Point defects in crystals that contain gallium: calculated change in volume per atom and substitution energy

Calculations with PET-OMAD-S+D3(BJ) in UPET provided the change in volume per atom and substitution energy of the 9 point defects in crystals that contain gallium listed here.

```
crystal	crystal structure	defect	change in volume (%)	substitution energy (eV)
Ga3As2P	P3m1	C-doped, cell of 24 atoms	-3.870	2.593
Al2GaN3	P3m1	B-doped, cell of 48 atoms	-2.397	0.230
GaIn2AsP2	P3m1	Zn-doped, cell of 24 atoms	-0.327	0.720
Al5GaSb6	P3m1	Zn-doped, cell of 36 atoms	-0.281	0.551
Ga2In2TeSe3	Cm	Br-doped, +1% biaxial strain in the (100) plane, cell of 32 atoms	0.529	0.004
Al3Ga2InAs3P3	Cm	Si-doped, cell of 36 atoms	0.667	1.611
MgGa2SnAs4	I-42m	Cd-doped, cell of 40 atoms	0.919	0.810
Ga4AsN3	P-43m	Sn-doped, cell of 32 atoms	1.894	1.012
Ga3InCu4O8	P2/m	Sn-doped, cell of 32 atoms	2.886	1.538
```

The highest substitution energy belongs to C-doped Ga3As2P (2.593 eV). The lowest belongs to Br-doped Ga2In2TeSe3 (0.004 eV). The substitution energy does not follow the change in volume per atom in any clear way here. A mean substitution energy of 1.641 eV is found for the 3 crystals that contain phosphorus, against 0.691 eV for the remaining ones.

The defects carry no charge, and the pure elements serve as the reservoir for exchanged atoms in the energies.